### Crystals of space group Imm2 that contain tellurium compared by longitudinal speed of sound, density and bulk modulus

The values of longitudinal speed of sound, density and bulk modulus in this table are calculated, not measured. They come from PET-OMat-S runs in UPET for 12 crystals of space group Imm2 that contain tellurium.

| crystal | longitudinal speed of sound (km/s) | density (g/cm³) | bulk modulus (GPa) |
|---|---|---|---|
| Zn3TeSeS | 4.24 | 4.95 | 54 |
| Zn3Te2Se | 3.78 | 5.34 | 47 |
| Mg5TeSe3S | 4.54 | 3.13 | 44 |
| PtGe2Te2Se | 2.99 | 7.15 | 40 |
| Zn2HgTe3 | 3.20 | 6.22 | 39 |
| Cd3Te2Se | 3.20 | 5.45 | 37 |
| Hg3Te2Se | 2.75 | 7.44 | 37 |
| ZnHg2Te3 | 2.86 | 6.86 | 35 |
| ZnCd2Hg2Te5 | 2.95 | 6.28 | 35 |
| MgCdHg3Te5 | 2.84 | 6.29 | 33 |
| Hg5Te4Se | 2.62 | 7.41 | 32 |
| HgPb2Te3 | 2.02 | 7.94 | 18 |

HgPb2Te3 has the highest density in the table, at 7.94 g/cm³. Mg5TeSe3S has the lowest, at 3.13 g/cm³. Where the density is higher, the longitudinal speed of sound is mostly lower. Compare PtGe2Te2Se with MgCdHg3Te5. The density of PtGe2Te2Se is higher, at 7.15 g/cm³ versus 6.29 g/cm³. Its longitudinal speed of sound, at 2.99 km/s versus 2.84 km/s, is higher all the same. In the series Zn3Te2Se 5.34 g/cm³, Cd3Te2Se 5.45 g/cm³, Hg3Te2Se 7.44 g/cm³, one element moves down its group of the periodic table. The density rises at each step.